Volume per atom and density of states near the Fermi level of crystals that contain vanadium

We consider 16 crystals that contain vanadium. Their volume per atom and density of states near the Fermi level were calculated at the PBE level with Quantum ESPRESSO and are listed in the table.

```json
[
  {"crystal": "Nb3VN4", "structure": "P-6m2", "volume per atom (Å³)": 10.4, "DOS within 0.2 eV of the Fermi level (states/eV per atom)": 0.15},
  {"crystal": "VCrO4", "structure": "Cmmm", "volume per atom (Å³)": 9.8, "DOS within 0.2 eV of the Fermi level (states/eV per atom)": 0.36},
  {"crystal": "Ta2NbVN4", "structure": "P3m1", "volume per atom (Å³)": 12.5, "DOS within 0.2 eV of the Fermi level (states/eV per atom)": 0.36},
  {"crystal": "Ta2V2CN3", "structure": "P3m1", "volume per atom (Å³)": 9.8, "DOS within 0.2 eV of the Fermi level (states/eV per atom)": 0.40},
  {"crystal": "TaNbVC3", "structure": "I4mm", "volume per atom (Å³)": 10.6, "DOS within 0.2 eV of the Fermi level (states/eV per atom)": 0.42},
  {"crystal": "HfVWC3", "structure": "P3m1", "volume per atom (Å³)": 10.6, "DOS within 0.2 eV of the Fermi level (states/eV per atom)": 0.46},
  {"crystal": "Hf3V2N5", "structure": "Immm", "volume per atom (Å³)": 10.8, "DOS within 0.2 eV of the Fermi level (states/eV per atom)": 0.49},
  {"crystal": "V2AlC", "structure": "P6_3/mmc", "volume per atom (Å³)": 12.0, "DOS within 0.2 eV of the Fermi level (states/eV per atom)": 0.57},
  {"crystal": "Ti3VSi3Ge", "structure": "Pm", "volume per atom (Å³)": 14.8, "DOS within 0.2 eV of the Fermi level (states/eV per atom)": 0.62},
  {"crystal": "TaVMoC2", "structure": "R3m", "volume per atom (Å³)": 11.5, "DOS within 0.2 eV of the Fermi level (states/eV per atom)": 0.65},
  {"crystal": "BaVSe3", "structure": "P6_3/mmc", "volume per atom (Å³)": 25.5, "DOS within 0.2 eV of the Fermi level (states/eV per atom)": 0.77},
  {"crystal": "VNi4Mo", "structure": "C2/m", "volume per atom (Å³)": 11.9, "DOS within 0.2 eV of the Fermi level (states/eV per atom)": 0.78},
  {"crystal": "VAl2", "structure": "P6/mmm", "volume per atom (Å³)": 14.8, "DOS within 0.2 eV of the Fermi level (states/eV per atom)": 0.95},
  {"crystal": "V2AlCu", "structure": "P3m1", "volume per atom (Å³)": 13.6, "DOS within 0.2 eV of the Fermi level (states/eV per atom)": 1.04},
  {"crystal": "V6NiCu", "structure": "Pm-3", "volume per atom (Å³)": 12.9, "DOS within 0.2 eV of the Fermi level (states/eV per atom)": 1.47},
  {"crystal": "V3Si", "structure": "Pm-3n", "volume per atom (Å³)": 13.0, "DOS within 0.2 eV of the Fermi level (states/eV per atom)": 1.52}
]
```

The density of states near the Fermi level hardly distinguishes BaVSe3 from VNi4Mo, with 0.77 states/eV per atom and 0.78 states/eV per atom. Their volumes per atom, however, are 25.5 Å³ and 11.9 Å³. In general, the volume per atom is larger where the density of states near the Fermi level is higher, with some exceptions. Compared with Ta2NbVN4, Hf3V2N5 has a higher density of states near the Fermi level (0.49 states/eV per atom versus 0.36 states/eV per atom) but a volume per atom that is smaller (10.8 Å³ versus 12.5 Å³), contrary to the general tendency.